### Calculated effective electron mass and elastic constant C33 of crystals of four elements

For 9 crystals of four elements, the effective electron mass and elastic constant C33 were calculated with r2SCAN+rVV10 using the unnamed plane-wave code. The results are tabulated below. Some of the crystals here exist only on paper, and the calculations did not indicate which of them can be made.

| crystal | structure | electron mass (mₑ) | C33 (GPa) |
|---|---|---|---|
| ScAlCu2O4 | P-3m1 | 0.63 | 499 |
| YGaInN3 | P3m1 | 0.17 | 370 |
| YScInN3 | P3m1 | 0.49 | 363 |
| Mg2ZrTiO6 | P4/mmm | 0.32 | 357 |
| Y2ScAlO6 | P-6m2 | 0.88 | 265 |
| Ba2TiPbO6 | P4mm | 0.42 | 180 |
| AlGaSbAs | R3m | 0.23 | 133 |
| LaBiTe2O | P4/nmm | 0.14 | 65 |
| Cs2TiBr3Cl3 | R3m | 2.47 | 30 |

Across the table, the elastic constant C33 ranged from 30 GPa for Cs2TiBr3Cl3 to 499 GPa for ScAlCu2O4. Sorting by the elastic constant C33 did not bring the effective electron mass into any clear order here. The 3 crystals that contain scandium had a mean elastic constant C33 of 376 GPa. The others had a mean of 189 GPa.